The table below lists the substitution energy and density of states near the Fermi level of 12 point defects in crystals that contain carbon, all calculated with PBEsol in the unnamed plane-wave code.

```
crystal     crystal structure                      defect  substitution energy (eV)  DOS within 0.4 eV of the Fermi level (states/eV per atom)
Ti8C5                    R-3m   O-doped, cell of 52 atoms                    −4.158                                                       0.48
Ta2GaC               P6_3/mmc   V-doped, cell of 32 atoms                     0.124                                                       0.37
Ti4TaAl2C3                R3m   S-doped, cell of 40 atoms                    −0.380                                                       0.36
Ta6AlSiC4               P-6m2   O-doped, cell of 48 atoms                    −1.206                                                       0.35
Ti5Al2C3                 R-3m  Ge-doped, cell of 40 atoms                    −0.720                                                       0.34
Ti6AlSiC4               P-6m2   O-doped, cell of 48 atoms                    −3.794                                                       0.33
Ti3SiC2              P6_3/mmc   O-doped, cell of 48 atoms                    −3.607                                                       0.32
HfNbCN                    R3m  Zr-doped, cell of 28 atoms                    −1.029                                                       0.30
NaIn2TlC2               P-6m2  Zn-doped, cell of 24 atoms                     0.975                                                       0.28
YC2                    I4/mmm  Ge-doped, cell of 24 atoms                     1.683                                                       0.26
HfC                 rock salt  Br-doped, cell of 32 atoms                     2.429                                                       0.21
B13C2                    R-3m  Ga-doped, cell of 60 atoms                     2.425                                                       0.18
```

On the whole, crystals with a higher substitution energy have a lower density of states near the Fermi level, though there are exceptions. The tendency does not always hold. For V-doped Ta2GaC the substitution energy is 0.124 eV, for O-doped Ti3SiC2 it is −3.607 eV. The density of states near the Fermi level of V-doped Ta2GaC is 0.37 states/eV per atom, which is higher than the 0.32 states/eV per atom of O-doped Ti3SiC2. If we separate out the 5 crystals that contain titanium, their mean density of states near the Fermi level is 0.37 states/eV per atom, against 0.28 states/eV per atom for the rest. The defects are neutral, and their energies refer to atoms exchanged with the pure elements.